Listed below are 9 crystals with the rock-salt structure, each with its heat capacity at 300 K, band gap, Debye temperature and entropy at 298 K as calculated with PBE in VASP 6.6.1.

```
crystal	isobaric heat capacity at 300 K (J/(K·mol of atoms))	band gap (eV)	elastic Debye temperature (K)	entropy at 298 K (J/(K·mol of atoms))
PbTe	26	0.83	175	56.9
NaI	27	3.57	157	50.1
CaTe	25	1.56	244	41.5
LiCl	25	6.29	405	30.8
HfB	21	0.00	387	24.0
HfN	20	0.00	492	23.1
TaC	19	0.00	574	21.6
CaO	22	3.64	650	20.9
NbC	19	0.00	752	18.4
```

A larger band gap is, for the most part, accompanied by a higher heat capacity at 300 K. One exception is CaO: its band gap is larger than that of PbTe (3.64 eV against 0.83 eV), yet its heat capacity at 300 K, 22 J/(K·mol of atoms), is lower than that of PbTe, 26 J/(K·mol of atoms).

Calculations with PBE usually give band gaps smaller than those measured.